Formation energy, volume per atom and net spin moment per atom outside the frozen 4f shells of crystals that contain oxygen

Each row is one of 8 crystals that contain oxygen, with its formation energy, volume per atom and net spin moment per atom outside the frozen 4f shells as calculated with PBE+U in VASP 6.6.1.

```
crystal,formation energy (eV/atom),volume per atom (Å³),"net moment per atom, without frozen 4f (μB)"
SmFeB3O7 (Cmme),-2.883,9.28,0.00
HoMnBO4 (Pmc2_1),-3.066,12.25,0.00
Sm3Cr5GeO14 (P3),-2.683,12.89,0.65
PrNbCrO6 (C2),-2.972,13.08,0.22
Ca2NdFe3O7 (Pmm2),-2.377,13.52,0.04
LaTbFeO4 (Cmc2_1),-3.118,13.87,0.00
EuErLuO4 (Pnma),-3.798,14.29,1.00
Rb3ErV2O8 (P-3m1),-2.733,18.17,0.00
```

On average, the 3 crystals that contain iron come to a net spin moment per atom outside the frozen 4f shells of 0.01 μB, while the remaining crystals average 0.37 μB. Sorting these crystals by net spin moment per atom outside the frozen 4f shells tells us nothing clear about their volume per atom.